# Results for crystals that contain tungsten: volume per atom and density

The values in this table come from SevenNet-l3i5+D3(BJ) calculations in SevenNet 0.13.0 and cover the volume per atom and density of 7 crystals that contain tungsten. Unlike the other columns, the mean atomic mass requires no calculation beyond the formula.

```
crystal,structure,mean atomic mass (u),volume per atom (Å³),density (g/cm³)
WMoS4,P-6m2,68,17.47,6.5
WMoSe4,P-6m2,99,20.01,8.2
WSeS,P3m1,98,18.62,8.8
WSeS,P-6m2,98,18.48,8.8
W2Se3S,P-3m1,106,19.27,9.1
WTeS,P-6m2,114,20.42,9.3
WSe2,R3m,114,19.78,9.6
```

Where the volume per atom is larger, the mean atomic mass is mostly higher too. Counter to this tendency, the mean atomic mass of WMoSe4 (99 u) is lower than that of W2Se3S (106 u), even though the volume per atom of WMoSe4 is larger (20.01 Å³ vs 19.27 Å³). Of all entries, WTeS reaches the largest volume per atom (20.42 Å³), while WMoS4 shows the smallest (17.47 Å³).